The minimum optical phonon frequency, elastic constant C33 and elastic constant C44 given below for 13 crystals that contain mercury were obtained from PET-OMat-S calculations performed with UPET.

| crystal | structure | min. optical phonon at Γ (cm⁻¹) | C33 (GPa) | C44 (GPa) |
|---|---|---|---|---|
| Hg3SnTe2S2 | P4/mmm | −122.6 | 47.5 | 14 |
| Hg2TeS | P-4m2 | 18.9 | 50.1 | 17 |
| HgZnTe2 | P-4m2 | 31.7 | 50.2 | 25 |
| MgCd3Hg3Te7 | R3m | 14.4 | 58.2 | 11 |
| MgHg5Te3Se3 | P3m1 | 15.0 | 59.9 | 11 |
| CdHg4S5 | I-4m2 | 26.9 | 61.3 | 26 |
| Cd2Hg6Se3S5 | P3m1 | 14.2 | 79.3 | 14 |
| Mg2Hg2SeS3 | P3m1 | 16.0 | 80.8 | 15 |
| MgHg5S6 | P3m1 | 19.3 | 82.4 | 15 |
| Zn3HgSeS3 | P3m1 | 27.2 | 118.2 | 22 |
| GaNi5Hg4 | P4/m | 44.8 | 147.6 | 48 |
| HgSiPN | P3m1 | 64.1 | 207.9 | 19 |
| Co3NiCu3Hg | P-6m2 | 65.5 | 248.9 | 42 |

Across the table, the minimum optical phonon frequency is highest for Co3NiCu3Hg (65.5 cm⁻¹) and lowest for Hg3SnTe2S2 (−122.6 cm⁻¹). There is a broad tendency for the minimum optical phonon frequency to increase with the elastic constant C44: entries with a higher elastic constant C44 mostly show a higher minimum optical phonon frequency. CdHg4S5 and HgSiPN depart from this trend: CdHg4S5 has the higher elastic constant C44 (26 GPa against 19 GPa), yet its minimum optical phonon frequency is lower (26.9 cm⁻¹ against 64.1 cm⁻¹). In the phonon frequencies tabulated below, a negative entry stands for an imaginary frequency. Such a mode means that the structure is unstable in this form. Calculations of this kind do not show whether all of these crystals can be made, and some of them exist only on paper.